Tabulated density and volume per atom for crystals of two elements

The following table gives the calculated density and volume per atom of 15 crystals of two elements. The calculations were carried out with PBEsol in the unnamed plane-wave code. The column of mean atomic masses is derived from the formulae and does not depend on the calculations.

| crystal | structure | mean atomic mass (u) | density (g/cm³) | volume per atom (Å³) |
|---|---|---|---|---|
| TlPt | P6/mmm | 200 | 14.4 | 23.0 |
| HfTe2 | CdI2 type | 145 | 8.4 | 28.7 |
| RhSb3 | Im-3 | 117 | 7.9 | 24.7 |
| FeSb2 | Pnnm | 100 | 8.6 | 19.3 |
| CuI | rock salt | 95 | 7.2 | 21.8 |
| MnSb | zinc blende | 88 | 5.2 | 28.0 |
| RbBr | rock salt | 83 | 3.4 | 40.1 |
| AlCu3 | P6_3/mmc | 54 | 7.6 | 12.0 |
| SnO2 | fluorite | 50 | 7.6 | 11.0 |
| NiP | Pbca | 45 | 6.1 | 12.2 |
| ZrS4 | P1 | 44 | 3.1 | 23.6 |
| NiO | P4_2/mnm | 37 | 5.7 | 10.8 |
| NiO | NiAs type | 37 | 7.2 | 8.6 |
| Ti5Al11 | P4mm | 34 | 3.6 | 15.5 |
| LiO2 | fluorite | 13 | 2.7 | 7.9 |

Of all entries, the volume per atom of RbBr is the largest, with 40.1 Å³. The volume per atom of LiO2 is the smallest, with 7.9 Å³. As a rule, though not without exceptions, the crystals with the higher mean atomic masses are also those with the larger volumes per atom. Comparison of TlPt with RbBr shows a departure from this pattern. The mean atomic mass of TlPt is higher (200 u compared with 83 u), whereas its volume per atom is smaller (23.0 Å³ compared with 40.1 Å³). Averaged over the 4 crystals that contain oxygen, the volume per atom amounts to 9.6 Å³. For the rest of the table the corresponding mean is 22.6 Å³.